The table below lists the calculated effective hole mass and band gap of 9 crystals of space group P3m1, obtained with PBEsol in FLEUR. We used crystal structures relaxed earlier with PBE.

```
crystal    hole mass (mₑ)  band gap (eV)
Al3Sb2As              0.2          0.300
Zn2CdSe3              0.2          0.576
ScCuS2                0.5          0.834
Si4SnC5               0.6          0.548
Zn3SeS2               0.3          1.306
ScAl2InN4             0.8          1.573
Zn2CdHgS4             0.3          0.559
SrCeO3                3.0          1.906
AlGaInN3              0.7          1.181
```

Of all entries, SrCeO3 shows the largest band gap, 1.906 eV, and Al3Sb2As the smallest, 0.300 eV. There is a general trend for the effective hole mass to be larger where the band gap is larger. Not every crystal follows this pattern. Compare Zn3SeS2 and Si4SnC5, whose band gap values are 1.306 eV and 0.548 eV, respectively. Although the band gap of Zn3SeS2 is larger, its effective hole mass (0.3 mₑ) is smaller than that of Si4SnC5 (0.6 mₑ). The band gaps here come from PBEsol, which usually gives smaller values than are measured. It is worth keeping in mind that such calculations say nothing about whether every one of these crystals can be made. Some are known only on paper.